### Calculated density, elastic constant C13 and Young's modulus of crystals that contain lead

The table below holds the density, elastic constant C13 and Young's modulus of 15 crystals that contain lead. All values were calculated with r2SCAN in the unnamed plane-wave code.

```json
[
  {"crystal": "Ca3La3Pb2", "structure": "R-3m", "density (g/cm³)": 6.066, "C13 (GPa)": 13, "Young's modulus (GPa)": 57.86},
  {"crystal": "RbPb2AsBr2", "structure": "P-6m2", "density (g/cm³)": 6.026, "C13 (GPa)": 20, "Young's modulus (GPa)": 34.53},
  {"crystal": "NbPbS2", "structure": "P6_3/mmc", "density (g/cm³)": 6.831, "C13 (GPa)": 22, "Young's modulus (GPa)": 76.11},
  {"crystal": "GePb4Te5", "structure": "R-3m", "density (g/cm³)": 7.708, "C13 (GPa)": 33, "Young's modulus (GPa)": 70.81},
  {"crystal": "SnPb2Se3", "structure": "P-3m1", "density (g/cm³)": 7.407, "C13 (GPa)": 39, "Young's modulus (GPa)": 76.03},
  {"crystal": "CdPbAs2", "structure": "I-42d", "density (g/cm³)": 6.498, "C13 (GPa)": 40, "Young's modulus (GPa)": 54.90},
  {"crystal": "SnPb2S3", "structure": "P-3m1", "density (g/cm³)": 6.709, "C13 (GPa)": 44, "Young's modulus (GPa)": 82.57},
  {"crystal": "GePbC2", "structure": "P3m1", "density (g/cm³)": 8.396, "C13 (GPa)": 46, "Young's modulus (GPa)": 228.42},
  {"crystal": "NbPb2", "structure": "P6_222", "density (g/cm³)": 12.129, "C13 (GPa)": 58, "Young's modulus (GPa)": 127.41},
  {"crystal": "Ti2Pb2O5", "structure": "P4/mmm", "density (g/cm³)": 7.836, "C13 (GPa)": 65, "Young's modulus (GPa)": 140.00},
  {"crystal": "CaHf2PbO6", "structure": "P4/mmm", "density (g/cm³)": 8.394, "C13 (GPa)": 84, "Young's modulus (GPa)": 233.52},
  {"crystal": "Ba3ZrPb2O9", "structure": "P-3m1", "density (g/cm³)": 7.619, "C13 (GPa)": 88, "Young's modulus (GPa)": 200.50},
  {"crystal": "WPb2", "structure": "P6_422", "density (g/cm³)": 14.976, "C13 (GPa)": 90, "Young's modulus (GPa)": 97.45},
  {"crystal": "CaSn2PbO6", "structure": "P4/mmm", "density (g/cm³)": 7.282, "C13 (GPa)": 96, "Young's modulus (GPa)": 236.82},
  {"crystal": "Si2PbN4", "structure": "I-42d", "density (g/cm³)": 6.459, "C13 (GPa)": 161, "Young's modulus (GPa)": 229.62}
]
```

A higher Young's modulus mostly goes with a higher elastic constant C13. The tendency does not hold for GePbC2 and WPb2: the Young's modulus of GePbC2 is higher (228.42 GPa against 97.45 GPa), but its elastic constant C13, 46 GPa, is lower than that of WPb2, 90 GPa.

NbPbS2 likewise departs from the trend. With a higher Young's modulus than CdPbAs2 (76.11 GPa against 54.90 GPa), it has an elastic constant C13 that is lower, 22 GPa against 40 GPa. The elastic constant C13 of Si2PbN4, 161 GPa, is the highest in the table, and that of Ca3La3Pb2, 13 GPa, is the lowest. Nearly equal in Young's modulus (228.42 GPa and 229.62 GPa), GePbC2 and Si2PbN4 differ clearly in elastic constant C13 (46 GPa and 161 GPa).